The following table reports calculated electron affinity, minimum direct gap and ionisation energy for 6 films with (110) faces, obtained with HSE06 in Quantum ESPRESSO. The crystal structures used in these calculations had been relaxed beforehand with PBEsol.

```
crystal,crystal structure,film,electron affinity (eV),minimum direct gap (eV),ionisation energy (eV)
AlP(110),zinc blende,5.8 Å,5.02,1.23,6.1
Si(110),diamond,"11.5 Å, H-capped",3.47,1.62,5.1
BP(110),zinc blende,8.0 Å,4.83,2.03,6.2
KHS(110),Pmc2_1,4.1 Å,1.11,3.85,5.0
RbBr(110),rock salt,14.5 Å,1.35,4.90,6.2
NaCl(110),rock salt,11.9 Å,1.59,5.59,7.2
```

A larger electron affinity is, for most of the crystals, accompanied by a smaller minimum direct gap. Comparing NaCl(110) and KHS(110) shows a deviation from this behaviour, since NaCl(110) combines a larger electron affinity (1.59 eV against 1.11 eV) with a minimum direct gap that is larger (5.59 eV against 3.85 eV). With a minimum direct gap of 5.59 eV, NaCl(110) stands at the upper end of the range, while AlP(110), at 1.23 eV, marks the lower end.